The following table holds results for 9 crystals with the diamond structure, namely their volume per atom and density. These were computed with RPBE in VASP.

```
crystal	volume per atom (Å³)	density (g/cm³)
Li	26.27	0.4
Sb	44.31	4.6
Ni	17.21	5.7
Mo	23.56	6.8
Tl	49.27	6.9
Hg	45.97	7.2
Ru	20.68	8.1
Ta	29.24	10.3
Au	30.67	10.7
```

Looking at the volume per atom column, Tl comes out on top with 49.27 Å³ and Ni at the bottom with 17.21 Å³. In this table, the volume per atom and the density show no clear relation to each other. The relation used here is that density equals the mean atomic mass divided by the volume per atom. When mass is given in u and volume in Å³, a factor of 1.6605 converts this to g/cm³. Volumes calculated with RPBE tend to be slightly larger than measured ones, which makes the densities slightly too low.